Table of density, Debye temperature and longitudinal speed of sound for crystals that contain silver

Using UPET with PET-OMat-S, density, Debye temperature and longitudinal speed of sound were computed for 7 crystals that contain silver, and these values make up the table below. These calculations say nothing about whether each crystal can be made, and some are known only on paper.

```
crystal	structure	density (g/cm³)	elastic Debye temperature (K)	longitudinal speed of sound (km/s)
Al3Ni2Ag	P2/m	6.19	400	5.619
TiAlAg2	Cmcm	7.13	311	4.721
Cu5AgSn2	Pmm2	8.97	244	3.899
Al8Ag3Au4Pt	P1	9.13	223	3.803
NiCu2Ag2PdSn2	Pm	9.62	219	3.842
TiCu2AgW	I4mm	10.52	285	4.412
AgW4	I4/mmm	16.93	276	4.309
```

Reading down the column, Al3Ni2Ag has the highest longitudinal speed of sound, 5.619 km/s, and Al8Ag3Au4Pt the lowest, 3.803 km/s. If the rows are compared pairwise, the one with the higher Debye temperature usually also has the higher longitudinal speed of sound. Compare Al8Ag3Au4Pt with NiCu2Ag2PdSn2. With 223 K against 219 K, Al8Ag3Au4Pt has the higher Debye temperature, and still its longitudinal speed of sound is lower: 3.803 km/s against 3.842 km/s. The 3 crystals that contain aluminium have a mean longitudinal speed of sound of 4.714 km/s. The others average 4.115 km/s.